### Results for crystals that contain oxygen: volume per atom and density

Calculated volume per atom and density for 10 crystals that contain oxygen are given in the table. The calculations used PBE as implemented in VASP 6.6.1.

```
crystal,structure,volume per atom (Å³),density (g/cm³)
K2FeO3,P6/mmm,21.29,2.4
Al4O,P4/mmm,16.93,2.4
Mg2SO,R-3m,13.54,3.0
SiO3,Im-3m,8.51,3.7
Ga3O2,Pm-3m,17.05,4.7
SrO,WC type,17.43,4.9
PdTeSe2O,P4/mmm,20.02,6.8
Al3WO2,P-3m1,12.11,6.8
La2Hf2O,P4/mmm,22.22,9.7
Ir3O2,P-3m1,13.21,15.3
```

Within this table, knowing the density of a crystal tells one little about its volume per atom. In terms of per-atom quantities, density is the mean atomic mass divided by the volume per atom. Taking the mass in u and the volume in Å³, the result times 1.6605 is in g/cm³. Volumes obtained with PBE tend to be slightly larger than measured ones, so the densities come out slightly low.